**Crystals of space group Immm that contain tellurium: lattice parameter a, band gap and Poisson's ratio**

This memo reports lattice parameter a, band gap and Poisson's ratio for 6 crystals of space group Immm that contain tellurium. All values come from PBEsol calculations in VASP.

| crystal | a (Å) | band gap (eV) | Poisson's ratio |
|---|---|---|---|
| Rb6Te2Se | 5.8528 | 1.853 | 0.307 |
| Rb6TeSe2 | 5.7398 | 1.823 | 0.305 |
| InTe | 4.3673 | 0.000 | 0.284 |
| Mg2SnTe3 | 4.2797 | 0.000 | 0.267 |
| Sc2TeS2 | 3.8544 | 0.482 | 0.249 |
| Mg3Te2Se | 4.0622 | 0.453 | 0.230 |

At 0.307, the Poisson's ratio of Rb6Te2Se is the highest in the set. Mg3Te2Se has the lowest, 0.230. Crystals with a higher Poisson's ratio mostly have a larger lattice parameter a as well. Sc2TeS2 and Mg3Te2Se go the other way. Sc2TeS2 has the higher Poisson's ratio, 0.249 against 0.230, and still its lattice parameter a is smaller, 3.8544 Å against 4.0622 Å.